Computed Young's modulus and elastic constant C11 for a set of crystals that contain aluminium

The table lists 13 crystals that contain aluminium with their Young's modulus and elastic constant C11, calculated with PBEsol in the unnamed code.

| crystal | structure | Young's modulus (GPa) | C11 (GPa) |
|---|---|---|---|
| Al2InN3 | P-3m1 | 377 | 459.4 |
| Sc2AlN3 | P-3m1 | 383 | 451.3 |
| AlGa4N5 | R3m | 272 | 368.4 |
| Al2CuRu3 | P4/mmm | 278 | 312.7 |
| Lu3AlO6 | R-3 | 200 | 300.6 |
| AlFe6Ge2 | P-62m | 118 | 250.8 |
| NbAl2Ru | I-4m2 | 151 | 234.1 |
| AlCuRu | I4mm | 180 | 224.4 |
| Al2CS | R3m | 149 | 224.0 |
| AlNi | CsCl type | 204 | 222.9 |
| BaAl3Cu | I4mm | 92 | 114.9 |
| AlInAs2 | P-4m2 | 83 | 114.2 |
| AlIn3Sb3As | R3m | 58 | 81.3 |

A higher elastic constant C11 tends to go with a higher Young's modulus, though not in every case. An exception is AlFe6Ge2: its elastic constant C11 is higher than that of AlNi (250.8 GPa against 222.9 GPa), yet its Young's modulus is lower (118 GPa against 204 GPa).